**Films that contain vanadium compared by maximum atomic spin moment, surface energy and mean nearest-neighbour distance**

Here we have 6 films that contain vanadium. For each one, the maximum atomic spin moment, surface energy and mean nearest-neighbour distance were calculated with PBEsol in Quantum ESPRESSO 7.5.

| crystal | crystal structure | film | max. spin moment of an atom (μB) | surface energy (J/m²) | mean nearest-neighbour distance (Å) |
|---|---|---|---|---|---|
| VF2(001) | rutile | 4.9 Å | 2.18 | 1.11 | 1.987 |
| NbVO4(100) | Imm2 | 3.9 Å | 1.11 | 0.46 | 1.831 |
| VSi2(0001) | P6_222 | 8.4 Å | 0.83 | 2.42 | 2.462 |
| NbVSe4(100) | Cmmm | 17.3 Å | 0.76 | 0.42 | 2.444 |
| HfVO4(100) | P-42_1m | 4.7 Å | 0.69 | 1.08 | 1.832 |
| TiVO4(100) | Pmn2_1 | 5.6 Å | 0.65 | 0.27 | 1.768 |

The surface energy and the mean nearest-neighbour distance tend to move together. A higher surface energy usually comes with a larger mean nearest-neighbour distance. There can be exceptions. HfVO4(100) and NbVSe4(100) break the pattern. The surface energy of HfVO4(100) is higher: 1.08 J/m² against 0.42 J/m². But its mean nearest-neighbour distance is smaller: 1.832 Å against 2.444 Å. Now split the table. 3 crystals contain oxygen. Their mean surface energy is 0.60 J/m². The others average 1.32 J/m².